Calculated minimum direct gap and ionisation energy for films that contain silicon

This entry gives minimum direct gap and ionisation energy for 6 films that contain silicon. The values come from PBE+rVV10L calculations in VASP. The calculations use structures relaxed beforehand with PBE.

```
crystal         crystal structure              film  minimum direct gap (eV)  ionisation energy (eV)
SiGe(110)             zinc blende  15.8 Å, H-capped                     0.87                     4.5
SnGeSiC(11-20)               P3m1             7.5 Å                     0.15                     4.6
Si3Ge4C(11-20)               P3m1             9.5 Å                     0.30                     4.7
ZrSiO4(001)                I4_1/a            13.3 Å                     4.09                     7.4
Si2Ge(010)                   Imm2   5.9 Å, H-capped                     1.48                     4.9
SiC(10-10)               wurtzite  10.7 Å, H-capped                     2.97                     5.0
```

The minimum direct gap of ZrSiO4(001) is 4.09 eV, the largest here. The minimum direct gap of SnGeSiC(11-20) is 0.15 eV, the smallest here. A higher ionisation energy mostly goes with a larger minimum direct gap in this table. An example that breaks the trend is SnGeSiC(11-20), whose ionisation energy of 4.6 eV is higher than the 4.5 eV of SiGe(110), but whose minimum direct gap of 0.15 eV is smaller than the 0.87 eV of SiGe(110).